Crystals of space group P-4m2: minimum direct gap and formation energy

The table below gives the minimum direct gap and formation energy of 15 crystals of space group P-4m2, as calculated with r2SCAN in GPAW.

| crystal | minimum direct gap (eV) | formation energy (eV/atom) |
|---|---|---|
| Si3GeO8 | 5.59 | -2.561 |
| ZrSi3O8 | 5.25 | -3.006 |
| GaAlN2 | 3.35 | -1.096 |
| NbAlO4 | 2.67 | -2.898 |
| YNbO4 | 2.55 | -3.237 |
| CsNaMgSe2 | 2.11 | -0.969 |
| GaAlAs2 | 1.55 | -0.544 |
| LiGa3As2Se2 | 1.22 | -0.743 |
| AlBP2 | 1.05 | -0.341 |
| SnC3 | 0.76 | 1.465 |
| Si3Sn | 0.70 | 0.121 |
| AlInSbP | 0.57 | -0.336 |
| GePbC2 | 0.56 | 0.930 |
| Si14GeSn | 0.50 | 0.045 |
| Si14GePb | 0.21 | 0.086 |

The highest formation energy in the table belongs to SnC3 (1.465 eV/atom). The lowest is that of YNbO4 (-3.237 eV/atom). A tendency is apparent: the formation energy is mostly lower in those crystals where the minimum direct gap is larger. An exception is found in SnC3 and Si14GeSn. The minimum direct gap of SnC3 is larger (0.76 eV against 0.50 eV), but its formation energy, at 1.465 eV/atom, is higher than that of Si14GeSn, at 0.045 eV/atom. A further exception is found in Si3GeO8 and YNbO4: Si3GeO8 has the larger minimum direct gap (5.59 eV against 2.55 eV), yet its formation energy (-2.561 eV/atom) is higher than that of YNbO4 (-3.237 eV/atom).